Table of effective electron mass and band gap for crystals of space group P3m1

For 7 crystals of space group P3m1, the effective electron mass and band gap were calculated with GLLB-SC using GPAW 26.7.0, and the results are collected in the following table. Structural relaxation was done separately, with r2SCAN, before the properties were calculated. The mean atomic mass is derived from the composition given by the formula, not from any calculation.

```
crystal      electron mass (mₑ)  mean atomic mass (u)  band gap (eV)
CdPbS2                    0.472                  95.9            2.5
Zn3CdSeS3                 0.173                  60.5            2.5
CdPbSe2                   0.402                 119.4            2.1
BeCd2Se3                  0.144                  78.5            1.9
Zn3HgSeS3                 0.147                  71.5            1.8
CdPbTe2                   0.352                 143.7            1.6
Mg3Cd3Te5Se               0.174                  93.9            1.5
```

As a rule, though not without exceptions, the crystals whose mean atomic mass is higher are also those whose effective electron mass is larger. The comparison of BeCd2Se3 with Zn3CdSeS3 runs against this pattern. Although BeCd2Se3 has a higher mean atomic mass (78.5 u versus 60.5 u), its effective electron mass of 0.144 mₑ is smaller than that of Zn3CdSeS3 (0.173 mₑ). The 3 crystals that contain lead have a mean effective electron mass of 0.409 mₑ, compared with 0.159 mₑ for the others. The effective electron mass decreases steadily along the series CdPbS2 0.472 mₑ, CdPbSe2 0.402 mₑ, CdPbTe2 0.352 mₑ, in which one element is replaced by the next one down its group. The values of effective electron mass span the interval between BeCd2Se3, at 0.144 mₑ, and CdPbS2, at 0.472 mₑ.